# Elastic constant C12, formation energy and lattice parameter a for a set of crystals of space group P3m1 that contain carbon: calculated values

Listed below are 6 crystals of space group P3m1 that contain carbon together with their elastic constant C12, formation energy and lattice parameter a. Each value is the result of a PET-OMat-S+D3(BJ) calculation performed in UPET.

| crystal | C12 (GPa) | formation energy (eV/atom) | a (Å) |
|---|---|---|---|
| SiSnC2 | 89 | 0.37 | 3.3247 |
| Si3PbC4 | 82 | 0.33 | 3.2183 |
| Si3SnC4 | 88 | 0.08 | 3.1934 |
| Si7SnC8 | 96 | −0.10 | 3.1296 |
| Si3GeC4 | 105 | −0.14 | 3.1101 |
| HfSiC2 | 102 | −0.14 | 3.3004 |

The formation energy increases monotonically in the series Si3GeC4 −0.14 eV/atom, Si3SnC4 0.08 eV/atom, Si3PbC4 0.33 eV/atom, where only one element varies, down a group of the periodic table. In general, the formation energy is lower where the elastic constant C12 is higher, with some exceptions. Not every pair follows the trend, however. SiSnC2 has a higher elastic constant C12 than Si3PbC4, with 89 GPa compared with 82 GPa, but its formation energy of 0.37 eV/atom is higher than the 0.33 eV/atom of Si3PbC4.